This page collects calculated mean nearest-neighbour distance and work function for 12 films with (001) faces. The calculations used PBEsol as implemented in VASP 6.6.1.

```
crystal         crystal structure                     film  mean nearest-neighbour distance (Å)  work function (eV)
Ba2BiSb2(001)                Immm                    5.0 Å                                 3.31                1.71
Ag2Au5Pd3(001)                  –  12 Å, Ag at the surface                                 2.79                5.00
Ta(001)                       bcc                   11.5 Å                                 2.79                3.89
Ag2Te(001)                 P2_1/c                   11.4 Å                                 2.75                4.19
TaNbW(001)                      –  14 Å, Nb at the surface                                 2.75                4.74
Ti2Al3Ge(001)                   –  12 Å, Ge at the surface                                 2.72                3.93
CoRh(001)                    P2/m                    6.3 Å                                 2.50                5.13
IrGe(001)                       –   9 Å, Ge at the surface                                 2.46                4.64
Co3RuSi4(001)                   –   9 Å, Ru at the surface                                 2.30                4.49
CoSi(001)                   P2_13                    4.4 Å                                 2.27                4.71
TaB(001)                     Cmcm                    6.3 Å                                 2.05                3.76
OsO2(001)                  rutile                    6.4 Å                                 1.88                4.17
```

The mean nearest-neighbour distance is largest for Ba2BiSb2(001) and smallest for OsO2(001), with values of 3.31 Å and 1.88 Å. The mean nearest-neighbour distance varies without a clear pattern when the crystals are ordered by work function. Ag2Te(001) and OsO2(001) are almost equal in work function, 4.19 eV and 4.17 eV, while the mean nearest-neighbour distance is 2.75 Å for Ag2Te(001) and 1.88 Å for OsO2(001).